**Table of surface energy and band gap for films that contain bromine**

This table contains 17 films that contain bromine. For each, the surface energy and band gap were calculated with PBE in GPAW.

```
crystal	crystal structure	film	surface energy (J/m²)	band gap (eV)
Cu2PBr(11-20)	R3m	3.6 Å	0.216	0.00
Ti2PBr(11-20)	P-6m2	6.7 Å	1.144	0.00
LiAg3Br4(010)	C2/m	10.2 Å	0.196	1.31
CsRbSnBr6(110)	F-43m	11.8 Å	0.066	1.52
CuBr(110)	zinc blende	10.1 Å	0.019	1.03
ZrBrCl(100)	P4/nmm	11.6 Å	-0.301	0.00
Ti2BrN(11-20)	P-6m2	7.7 Å	0.404	0.00
Mg3Br4F2(100)	I4/mmm	11.8 Å	0.118	3.43
Hg2PBr(11-20)	R3m	8.7 Å	0.030	1.32
K2IBr(110)	P4/mmm	11.9 Å	0.121	3.29
NaAg4Br5(100)	C2/m	17.9 Å	0.148	0.71
Ag2BrCl(11-20)	R-3m	8.1 Å	0.226	1.13
RbMnBr3(10-10)	P6_3/mmc	13.2 Å	0.066	1.24
K5Br2Cl3(100)	C2/m	19.9 Å	0.291	3.76
NaAgBrCl(11-20)	R3m	8.3 Å	0.189	2.43
RbAuBr3(010)	C2/m	11.2 Å	0.098	0.98
Co2PBr(11-20)	P-6m2	8.1 Å	0.504	0.00
```

No consistent trend connects the surface energy with the band gap here. For the 4 crystals that contain phosphorus, the mean band gap is 0.33 eV. The remaining entries average 1.60 eV.